## The density and volume per atom of crystals of space group Cmmm that contain silicon

We look at the density and volume per atom of 9 crystals of space group Cmmm that contain silicon. The numbers are calculated, not measured. The method is MACE-MPA-0, and the program is MACE 0.3.16. Mean atomic mass needs no calculation of the crystal. The formula fixes it.

```
crystal     density (g/cm³)  volume per atom (Å³)  mean atomic mass (u)
Zr3SiO8                5.02                  11.8                  35.8
CoNi3Si8               4.79                  13.3                  38.3
HfNbCo4Si4             7.91                  13.0                  61.9
TiNbSi2                5.39                  15.2                  49.2
CoIr2RuSi8             7.16                  14.9                  64.1
VSi                    5.05                  13.0                  39.5
Zr2HfSiO8              6.10                  11.7                  43.1
WSiGe                 10.92                  14.4                  94.9
MoSi                   7.23                  14.2                  62.0
```

Crystals with a higher mean atomic mass mostly have a higher density as well. This is a tendency, not a strict rule. Compare CoIr2RuSi8 with HfNbCo4Si4. The mean atomic mass of CoIr2RuSi8 is higher, 64.1 u against 61.9 u. But the density of CoIr2RuSi8 is lower, 7.16 g/cm³ against 7.91 g/cm³. The less dense crystal here is CoIr2RuSi8. This holds although its atoms are heavier. Its volume per atom is 14.9 Å³. For HfNbCo4Si4, the volume per atom is only 13.0 Å³. The extra room more than cancels the extra mass. Of all crystals in the table, WSiGe has the highest density, at 10.92 g/cm³. The lowest density belongs to CoNi3Si8, at 4.79 g/cm³. These results do not tell us which crystals can be made. Some of the crystals exist only on paper.